The density and lattice parameter a of 16 crystals of the Cu3Au type that contain ruthenium appear in the table that follows. They come from calculations with PET-OMat-S, carried out in UPET 0.3.1.

| crystal | density (g/cm³) | a (Å) |
|---|---|---|
| ZrRu3 | 10.53 | 3.96 |
| VRu3 | 10.72 | 3.80 |
| Ru3Ge | 11.00 | 3.84 |
| NbRu3 | 11.08 | 3.90 |
| CuRu3 | 11.29 | 3.78 |
| GdRu3 | 11.47 | 4.05 |
| CoRu3 | 11.57 | 3.73 |
| Pd3Ru | 11.73 | 3.90 |
| PdRu3 | 12.08 | 3.83 |
| RhRu3 | 12.18 | 3.81 |
| Rh3Ru | 12.19 | 3.82 |
| HfRu3 | 13.03 | 3.94 |
| TaRu3 | 13.59 | 3.90 |
| IrRu3 | 14.73 | 3.82 |
| RuW3 | 17.23 | 3.98 |
| Pt3Ru | 18.80 | 3.93 |

No clear tendency links the lattice parameters a to the densities of these crystals. A near match in lattice parameter a between HfRu3 and Pt3Ru (3.94 Å against 3.93 Å) does not carry over to the density, which is 13.03 g/cm³ for HfRu3 and 18.80 g/cm³ for Pt3Ru. The largest lattice parameter a in the table belongs to GdRu3, at 4.05 Å, and the smallest to CoRu3, at 3.73 Å. A tidy trend appears in CoRu3 3.73 Å, RhRu3 3.81 Å, IrRu3 3.82 Å, where the lattice parameter a goes up with each step down the group.